Calculated distance to the site's neighbours and change in volume per atom for antimony-doped crystals

Here are 21 antimony-doped crystals, each with its distance to the site's neighbours and change in volume per atom as calculated by PET-OMat-S. The calculations were run in UPET.

| crystal | crystal structure | defect | mean distance to neighbours (Å) | change in volume (%) |
|---|---|---|---|---|
| Mg4GeSn | P4/mmm | Sb-doped, cell of 24 atoms | 2.99 | 2.5 |
| Mg2Ge | antifluorite | Sb-doped, cell of 24 atoms | 2.94 | 2.8 |
| Sn2SeS3 | Imm2 | Sb-doped, cell of 24 atoms | 2.93 | 2.4 |
| GaInSe2 | P4/mmm | Sb-doped, cell of 32 atoms | 2.91 | 0.6 |
| Pt2SiGe | Pmc2_1 | Sb-doped, cell of 32 atoms | 2.79 | 1.8 |
| ZrSiS | P4/nmm | Sb-doped, cell of 24 atoms | 2.78 | 2.5 |
| Hg2SeS | P3m1 | Sb-doped, cell of 36 atoms | 2.74 | 1.1 |
| MgGeP2 | I-42d | Sb-doped, cell of 32 atoms | 2.72 | 1.7 |
| TiAs | P6_3/mmc | Sb-doped, cell of 32 atoms | 2.71 | 1.7 |
| MgHg4S5 | R3m | Sb-doped, cell of 30 atoms | 2.66 | -1.3 |
| CoSi | P2_13 | Sb-doped, cell of 32 atoms | 2.64 | 2.9 |
| Fe11Si5 | Pm-3m | Sb-doped, cell of 32 atoms | 2.53 | 3.1 |
| GeCS4 | I-4 | Sb-doped, cell of 30 atoms | 2.50 | 2.3 |
| Si2GeC | R3m | Sb-doped, cell of 32 atoms | 2.31 | 4.2 |
| NiO | R-3m | Sb-doped, cell of 28 atoms | 2.29 | 4.5 |
| MgZn3Cd2O6 | R3 | Sb-doped, cell of 24 atoms | 2.12 | 0.9 |
| SiGeSnN4 | Cm | Sb-doped, cell of 28 atoms | 2.11 | -0.2 |
| Si5SnC6 | Cm | Sb-doped, cell of 24 atoms | 2.10 | 3.4 |
| SiC | wurtzite | Sb-doped, cell of 36 atoms | 2.09 | 2.4 |
| ZnSnO3 | R3c | Sb-doped, cell of 40 atoms | 2.04 | 0.1 |
| SiGe5N8 | I-4 | Sb-doped, cell of 28 atoms | 1.98 | 2.6 |

Of all the crystals in the table, Sb-doped NiO has the largest change in volume per atom, at 4.5 %, and Sb-doped MgHg4S5 has the smallest, at -1.3 %. In this table, the change in volume per atom and the distance to the site's neighbours show no clear relation to each other.